The following table gives the density, elastic constant C11 and longitudinal speed of sound of 10 crystals that contain zinc. Every value in it was calculated with LDA in GPAW.

| crystal | structure | density (g/cm³) | C11 (GPa) | longitudinal speed of sound (km/s) |
|---|---|---|---|---|
| ZnGaInSe4 | I-4 | 5.6 | 66.9 | 3.71 |
| Li2ZnSnS4 | I-42m | 3.4 | 69.5 | 4.75 |
| LiZn | Fd-3m | 4.6 | 76.0 | 4.70 |
| ZnSe | zinc blende | 5.6 | 98.3 | 4.54 |
| MgZn2Se3 | I-4m2 | 4.8 | 106.0 | 4.49 |
| YZnPb | half-Heusler | 8.6 | 106.5 | 3.25 |
| Zn2CdS3 | I-4m2 | 4.7 | 127.5 | 5.06 |
| ZnCdO2 | P-4m2 | 6.6 | 186.7 | 5.11 |
| ZnO | zinc blende | 6.0 | 190.3 | 6.04 |
| ZnO | wurtzite | 6.0 | 223.2 | 6.05 |

Of the crystals in the table, ZnO (wurtzite) has the highest elastic constant C11 (223.2 GPa) and ZnGaInSe4 the lowest (66.9 GPa). Where the elastic constant C11 is higher, the longitudinal speed of sound is mostly higher as well. I would point to YZnPb and Li2ZnSnS4 as a case that goes against this. Although YZnPb has the higher elastic constant C11 (106.5 GPa, compared with 69.5 GPa), its longitudinal speed of sound (3.25 km/s) is lower than that of Li2ZnSnS4 (4.75 km/s). Another exception I want to point out is MgZn2Se3 against LiZn: MgZn2Se3 has the higher elastic constant C11 (106.0 GPa versus 76.0 GPa), but its longitudinal speed of sound of 4.49 km/s is lower than the 4.70 km/s of LiZn. The elastic constant C11 hardly separates MgZn2Se3 from YZnPb, at 106.0 GPa and 106.5 GPa, while the longitudinal speed of sound does, at 4.49 km/s and 3.25 km/s.